The following 17 crystals that contain strontium were calculated with PET-MAD-S 1.6 in UPET, and the table reports their elastic constant C33 and minimum optical phonon frequency.

```
crystal      structure  C33 (GPa)  min. optical phonon at Γ (cm⁻¹)
SrZrSb2           R-3m       79.8                            99.54
BaSrF4            R-3m      111.0                            81.29
SrHfCu2Sb4        P4mm       70.8                            11.92
BaSrCu2S2F2       P4mm       96.5                            55.25
BaSrBi          I4/mmm       66.4                            47.51
SrZrPt2Bi2         R3m       71.5                            45.98
SrZrAs2           R-3m      124.4                           106.91
SrMgF4            R-3m      151.2                          -118.92
KSr2AsI2         P-6m2       45.1                            43.39
Ra2SrP2O8         R-3m      124.2                           -54.38
SrZnSi3           I4mm      132.0                            96.45
SrSn2Sb2         P-3m1       55.0                            47.74
Sr2PH           P4/mmm      101.4                           -37.78
SrGa2           P6/mmm       69.3                            92.39
SrCa2F6          P-3m1      131.0                            94.44
Sr2CdPt            R3m       41.6                            64.64
Na2SrPbS4        I-42m       48.3                            58.47
```

The minimum optical phonon frequency and the elastic constant C33 appear to be unrelated for the crystals considered here. Splitting the table by whether the crystals contain fluorine gives mean elastic constants C33 of 122.4 GPa for those 4 and 79.2 GPa for the rest.

Any negative frequency listed in the table above represents an imaginary mode. Its presence means that the structure, as given, is not stable.